Volume per atom and formation energy across crystals with the cubic Laves structure

We calculated volume per atom and formation energy for 7 crystals with the cubic Laves structure with TPSS, using VASP. The table gives the results.

| crystal | volume per atom (Å³) | formation energy (eV/atom) |
|---|---|---|
| HfV2 | 15.9 | 0.04 |
| ZrV2 | 16.1 | 0.05 |
| KZn2 | 23.2 | 0.22 |
| KPb2 | 36.2 | -0.12 |
| HfCo2 | 13.1 | -0.37 |
| KBi2 | 36.6 | -0.31 |
| TiV2 | 14.6 | 0.10 |

The volume per atom is largest for KBi2, at 36.6 Å³, and smallest for HfCo2, at 13.1 Å³. In this set, the volume per atom does not follow the formation energy in any clear way. The mean volume per atom is 32.0 Å³ for the 3 crystals that contain potassium and 14.9 Å³ for the remainder.